This table holds calculated density and volume per atom for 8 crystals of space group P4mm that contain fluorine. The method was PBE, and the unnamed program. The mean atomic mass requires no calculation of the kind described here. It is fixed by the formula.

| crystal | density (g/cm³) | volume per atom (Å³) | mean atomic mass (u) |
|---|---|---|---|
| ZrInF3 | 3.86 | 22.6 | 52.61 |
| Y3Si2F | 4.22 | 22.4 | 56.98 |
| Hg2H3F | 5.24 | 22.4 | 70.53 |
| Sc3ZrF2 | 4.02 | 18.2 | 44.01 |
| RuBrF2 | 5.14 | 17.7 | 54.74 |
| KF | 2.79 | 17.3 | 29.05 |
| Si4B5F | 1.89 | 16.3 | 18.54 |
| NiF | 5.12 | 12.6 | 38.85 |

- As a tendency, the crystals whose mean atomic mass is higher also show a larger volume per atom.
- Against the tendency, Y3Si2F shows a higher mean atomic mass than ZrInF3 (56.98 u against 52.61 u) together with a smaller volume per atom (22.4 Å³ against 22.6 Å³).
- Among these crystals the volume per atom is largest for ZrInF3 (22.6 Å³) and smallest for NiF (12.6 Å³).